Calculated elastic constant C11, elastic constant C13 and bulk modulus of 12 crystals that contain oxygen (MACE-MPA-0, MACE).

```
crystal             C11 (GPa)  C13 (GPa)  bulk modulus (GPa)
Ti2SnPbO6 (P4mm)       191.76         35               67.84
AuAsO2 (R-3m)          112.88         75               88.82
LaRuBi2O6 (R3)         121.16         69               90.53
Li4TaNbVBiO12 (R3)     166.29         58               99.50
In2Cd3O6 (R3m)         150.37         81              112.90
TiAlBi2O6 (R3)         210.31         63              114.03
SrSc2PbO6 (P4/mmm)     218.30         68              124.57
YScFe2O6 (P-3m1)       222.20        115              147.28
Pt2SeO (P4/mmm)        160.22        112              148.12
Ba3ZrRu2O9 (P-3m1)     250.79        107              156.26
ScAlO3 (R3c)           367.66         92              179.69
CrInO3 (R3c)           310.50        126              183.50
```

Crystals with a higher bulk modulus mostly have a higher elastic constant C11. The trend does not hold for In2Cd3O6 and Ti2SnPbO6. In2Cd3O6 has the higher bulk modulus, 112.90 GPa against 67.84 GPa, but its elastic constant C11 is lower, 150.37 GPa against 191.76 GPa. For the 3 crystals that contain scandium, the elastic constant C11 averages 269.39 GPa. The remaining crystals average 186.03 GPa.